# Computed band gaps of crystals that contain selenium

For 18 crystals that contain selenium, the band gaps given here were computed at the HSE06 level using VASP 6.6.1. Before these calculations, all structures were relaxed with rVV10. Of the quantities listed, the mean atomic mass is the one determined by the formula and not by the calculations.

| crystal | structure | mean atomic mass (u) | band gap (eV) |
|---|---|---|---|
| Bi5SbTe3Se3 | P3m1 | 149 | 0.00 |
| PdSe2 | Pa-3 | 88 | 0.00 |
| TiSnSe4 | P2/m | 80 | 0.00 |
| MoSe2 | Pa-3 | 85 | 0.00 |
| MoSe3 | Cmcm | 83 | 0.00 |
| MoSn3Se8 | P-6m2 | 90 | 0.00 |
| GeSb2Te2Se2 | R3m | 104 | 0.49 |
| ScGeSnSbSe5 | P3m1 | 84 | 0.89 |
| Pb2SeS | P4/nmm | 131 | 0.90 |
| GeSe | R3m | 76 | 0.91 |
| Ge3SnTeSe3 | Pm | 88 | 1.03 |
| W4Te7Se | Pm | 142 | 1.16 |
| GeSnSe2 | Pmc2_1 | 87 | 1.20 |
| Ge6Sn2TeSe6S | Cm | 82 | 1.23 |
| Sc2Ge2Se3S2 | P-3m1 | 60 | 1.29 |
| MoSe2 | P6_3/mmc | 85 | 1.35 |
| Sc2Ge2SeS4 | P3m1 | 49 | 1.41 |
| WSe2 | P6_3/mmc | 114 | 1.49 |

With mean atomic masses of 88 u and 87 u, PdSe2 and GeSnSe2 are nearly alike in this respect, but their band gaps, 0.00 eV and 1.20 eV, are clearly apart. No clear relation between the mean atomic mass and the band gap is apparent in this table. Splitting the table by whether the crystals contain sulfur gives mean band gaps of 1.21 eV for those 4 and 0.61 eV for the rest.